The following table summarises lattice parameter b, lattice parameter c and density for 8 crystals of space group Ama2 that contain sulfur. The values were computed in UPET at the PET-OMat-S level.

| crystal | b (Å) | c (Å) | density (g/cm³) |
|---|---|---|---|
| CuAgHgGeS4 | 7.927 | 10.9234 | 5.300 |
| Zn4TeSe2S | 8.181 | 11.5486 | 4.980 |
| TiZnCu2Se2S2 | 7.750 | 11.1382 | 4.607 |
| AgGaS2 | 8.131 | 10.9550 | 4.473 |
| Cu2ZnSnS4 | 7.797 | 10.9027 | 4.442 |
| ZnCu2GeS4 | 7.564 | 10.5976 | 4.198 |
| ZnIn2S4 | 7.887 | 11.2576 | 4.011 |
| LiGa2CuS4 | 7.686 | 10.7305 | 3.578 |

Values of the lattice parameter b range from 7.564 Å for ZnCu2GeS4 to 8.181 Å for Zn4TeSe2S. A larger lattice parameter c mostly goes with a larger lattice parameter b. One departure from this is found for TiZnCu2Se2S2 compared with CuAgHgGeS4. The lattice parameter c is larger for TiZnCu2Se2S2 (11.1382 Å against 10.9234 Å), but the lattice parameter b is smaller (7.750 Å against 7.927 Å). The tendency is also broken by ZnIn2S4 and AgGaS2: the lattice parameter c is larger for ZnIn2S4 (11.2576 Å) than for AgGaS2 (10.9550 Å), yet the lattice parameter b of ZnIn2S4, 7.887 Å, is smaller than the 8.131 Å found for AgGaS2. Among the 5 crystals that contain copper, the lattice parameter b averages 7.745 Å, against 8.066 Å among the others.